Calculations with revPBE+D3 in GPAW 26.7.0 gave the lattice parameter c, band gap, density and volume per atom listed here for 8 crystals with the wurtzite structure.

| crystal | c (Å) | band gap (eV) | density (g/cm³) | volume per atom (Å³) |
|---|---|---|---|---|
| InAs | 7.103 | 0.000 | 5.49 | 28.68 |
| ZnTe | 7.046 | 1.446 | 5.69 | 28.14 |
| AlAs | 6.624 | 1.815 | 3.66 | 23.14 |
| ZnS | 6.204 | 2.406 | 4.20 | 19.25 |
| InN | 5.762 | 0.000 | 6.80 | 15.72 |
| BAs | 5.596 | 1.169 | 5.17 | 13.77 |
| GaN | 5.283 | 1.714 | 5.82 | 11.95 |
| AlN | 5.012 | 4.190 | 3.23 | 10.53 |

Across the table, the band gap tends to be smaller in crystals whose density is higher. Compare GaN and InAs: the density is 5.82 g/cm³ for GaN and 5.49 g/cm³ for InAs, while the band gap is 1.714 eV and 0.000 eV. So the crystal with the higher density here has the larger band gap. Replacing one element with the next heavier one of its group lowers the band gap each time: AlN 4.190 eV, GaN 1.714 eV, InN 0.000 eV.